## Calculated mean nearest-neighbour distance, density and formation energy for crystals of space group P6_3/mmc

This table holds calculated mean nearest-neighbour distance, density and formation energy for 10 crystals of space group P6_3/mmc. The method was PBEsol, and the program was VASP 6.6.1.

| crystal | mean nearest-neighbour distance (Å) | density (g/cm³) | formation energy (eV/atom) |
|---|---|---|---|
| Mg3Zn | 2.9458 | 2.947 | -0.03 |
| BaZrS3 | 2.7084 | 4.432 | -1.81 |
| NaCoO2 | 2.0246 | 5.072 | -1.39 |
| CaRuO3 | 2.0505 | 5.356 | -1.81 |
| ZrP | 2.5963 | 5.591 | -1.48 |
| Ti3Ag | 2.8063 | 6.332 | 0.09 |
| Ru2P3 | 2.3521 | 6.616 | -0.14 |
| TiPdN2 | 2.1219 | 7.442 | -0.33 |
| LaZnRu2 | 2.7118 | 9.587 | -0.12 |
| ZnPb3 | 3.2913 | 10.653 | 0.14 |

Crystals with a larger mean nearest-neighbour distance mostly have a higher formation energy as well. An exception is BaZrS3. Its mean nearest-neighbour distance, 2.7084 Å, is larger than that of TiPdN2, 2.1219 Å, but its formation energy, -1.81 eV/atom, is lower than the -0.33 eV/atom of TiPdN2. The 3 crystals that contain zinc have a mean formation energy of 0.00 eV/atom, the others one of -0.98 eV/atom.